I ran r2SCAN calculations in VASP for 6 crystals of space group P4/nmm that contain oxygen, and the table collects the resulting band gap and effective electron mass.

| crystal | band gap (eV) | electron mass (mₑ) |
|---|---|---|
| LaMnAsO | 1.01 | 8.0 |
| KLaTiO4 | 2.93 | 0.9 |
| LaCuSO | 1.96 | 0.6 |
| Na2InH4ClO4 | 4.06 | 0.5 |
| Na2InH4BrO4 | 3.93 | 0.4 |
| Na2InH4IO4 | 3.71 | 0.4 |

The effective electron mass and the band gap broadly run in opposite directions here. A larger effective electron mass usually means a smaller band gap, though not in every case. The trend does not hold everywhere. Na2InH4ClO4 has a larger effective electron mass than Na2InH4IO4 (0.5 mₑ vs. 0.4 mₑ), and still its band gap (4.06 eV) is larger than that of Na2InH4IO4 (3.71 eV). The 3 crystals that contain lanthanum have a mean effective electron mass of 3.2 mₑ, while the rest average 0.4 mₑ.